# Calculated volume per atom and density for crystals of four elements

The table below gives the volume per atom and density of 12 crystals of four elements, calculated with optB88-vdW in CP2K 2026.2. The mean atomic mass in the table is not a calculated result. It follows directly from the chemical formula.

| crystal | structure | volume per atom (Å³) | density (g/cm³) | mean atomic mass (u) |
|---|---|---|---|---|
| AlB7P2N6 | Pm | 12.1 | 2.130 | 15.5 |
| NaAg2PS4 | I-42m | 22.9 | 3.603 | 49.7 |
| InAgAsCl | I2_12_12_1 | 28.6 | 4.832 | 83.3 |
| Ag2SnPbI6 | P4/m | 44.1 | 4.903 | 130.3 |
| TiNbAlC | P6_3mc | 14.3 | 5.228 | 44.9 |
| ZrTiSi2Ge2 | F222 | 16.9 | 5.588 | 56.8 |
| HfSnSe2S2 | Cm | 25.6 | 5.603 | 86.5 |
| InGaZnO4 | R3m | 12.2 | 6.098 | 44.8 |
| WMoP2I2 | Pmc2_1 | 23.8 | 6.935 | 99.3 |
| WMo3Te7Se | Pm | 26.8 | 7.453 | 120.3 |
| TaMoTe2Se2 | P-6m2 | 24.9 | 7.658 | 115.0 |
| TaCr2WP4 | Amm2 | 14.0 | 8.790 | 74.1 |

If we sort the table by volume per atom, Ag2SnPbI6 comes out on top with 44.1 Å³ and AlB7P2N6 at the bottom with 12.1 Å³. You will see that volume per atom and mean atomic mass tend to rise together: where the volume per atom is larger, the mean atomic mass is mostly higher as well. The tendency does not hold everywhere. Take InAgAsCl and TaMoTe2Se2: InAgAsCl has the larger volume per atom, 28.6 Å³ against 24.9 Å³, but its mean atomic mass of 83.3 u is lower than the 115.0 u of TaMoTe2Se2. It helps to group the crystals. Those that contain silver, 3 in all, have a mean volume per atom of 31.9 Å³, while the others come to 19.0 Å³.